# Crystals of three elements and their densities of states near the Fermi level

This section reports the densities of states near the Fermi level of 10 crystals of three elements. The values were computed at the r2SCAN level using VASP. The geometries used here come from an earlier relaxation with PBE. The mean atomic mass is not a calculated result. It follows directly from the chemical formula.

```
crystal    structure  DOS within 0.2 eV of the Fermi level (states/eV per atom)  mean atomic mass (u)
Cs2Ba3Sr3        R3m                                                       1.65                   118
V6SiAs          Pm-3                                                       0.95                    51
Cr2AlC      P6_3/mmc                                                       0.74                    36
PdIrRe6        P-6m2                                                       0.49                   177
Y2AgGe2       P4/mbm                                                       0.46                    86
GaMo6As         Pm-3                                                       0.45                    90
MgSnAs2         Ima2                                                       0.44                    73
ZrTiN2          Pmmn                                                       0.32                    42
Hg2BiCl          R3m                                                       0.18                   161
In2PN            R3m                                                       0.10                    69
```

The density of states near the Fermi level ranges from 0.10 states/eV per atom for In2PN to 1.65 states/eV per atom for Cs2Ba3Sr3. In this table, the density of states near the Fermi level and the mean atomic mass show no clear relation.